The following table presents calculated values of the basal-plane phonon-limited resistivity at 300 K and volume per atom for 18 crystals of two elements. The calculations were performed in the unnamed plane-wave code with r2SCAN.

\begin{tabular}{lrrr}
\hline
crystal & structure & basal-plane phonon-limited resistivity at 300 K (μΩ cm) & volume per atom (Å³) \\
\hline
Ag3Au & I4/mmm & 3 & 17.3 \\
Al5Co & I4/mcm & 36 & 15.3 \\
BaAl4 & I4/mmm & 18 & 23.6 \\
IrO2 & rutile & 7 & 10.6 \\
Al3Pt2 & P-3m1 & 5 & 15.9 \\
NbPt3 & P6\_3/mmc & 37 & 15.7 \\
Nb3B2 & P4/mbm & 11 & 12.7 \\
Ru3Mo & P-6m2 & 16 & 14.0 \\
IrRu3 & P6\_3/mmc & 8 & 13.7 \\
Cu2Ag & I4/mmm & 2 & 13.4 \\
SrZn5 & P6/mmm & 18 & 18.2 \\
Ta3B2 & P4/mbm & 11 & 12.6 \\
CaSi2 & CdI2 type & 21 & 21.4 \\
Li3In2 & R-3m & 11 & 18.9 \\
V2W & I4/mmm & 14 & 14.1 \\
TaCu2 & P6/mmm & 43 & 13.5 \\
Ti3C2 & P-3m1 & 33 & 12.1 \\
PtRu3 & P-6m2 & 9 & 14.0 \\
\hline
\end{tabular}

The basal-plane phonon-limited resistivity at 300 K does not appear to follow the volume per atom in any consistent way across this set of crystals. Among these crystals, the basal-plane phonon-limited resistivity at 300 K is highest for TaCu2 (43 μΩ cm) and lowest for Cu2Ag (2 μΩ cm). Although the volume per atom of IrRu3 (13.7 Å³) is close to that of TaCu2 (13.5 Å³), the two differ markedly in basal-plane phonon-limited resistivity at 300 K, with 8 μΩ cm and 43 μΩ cm.